Here we have 12 crystals of two elements, and for each one the table lists the shear modulus, elastic constant C33 and maximum zone-centre phonon frequency without LO shift, all calculated with EAM in LAMMPS 22 Jul 2025.

| crystal | structure | shear modulus (GPa) | C33 (GPa) | max. phonon at Γ, no LO shift (cm⁻¹) |
|---|---|---|---|---|
| W3Mo4 | R3m | 137.5 | 471.63 | 248 |
| AgW3 | R-3m | 111.8 | 435.59 | 228 |
| Ta2Mo3 | R-3m | 98.1 | 363.30 | 237 |
| Co3Cu | P-6m2 | 64.0 | 308.50 | 310 |
| CoCu | I4_1/amd | 61.7 | 188.47 | 301 |
| CoCu2 | CdI2 type | 55.8 | 244.95 | 255 |
| CoCu5 | P-3m1 | 51.9 | 237.93 | 288 |
| FeAg | P4/mmm | 48.9 | 170.81 | 222 |
| CuAg | P3m1 | 46.2 | 204.69 | 243 |
| CoAg3 | P-6m2 | 41.4 | 197.09 | 228 |
| Au5Pd3 | I4/mmm | 35.6 | 198.95 | 165 |
| Cu6Au | R-3m | 25.4 | 236.03 | 263 |

Of all the crystals here, Co3Cu gives the highest maximum zone-centre phonon frequency without LO shift, 310 cm⁻¹, and Au5Pd3 the lowest maximum zone-centre phonon frequency without LO shift, 165 cm⁻¹. Here the maximum zone-centre phonon frequency without LO shift doesn't say much about the shear modulus, and the two don't line up in any clear way. If we take just the 6 crystals that contain copper, their maximum zone-centre phonon frequency without LO shift averages 277 cm⁻¹, against 221 cm⁻¹ for the other crystals.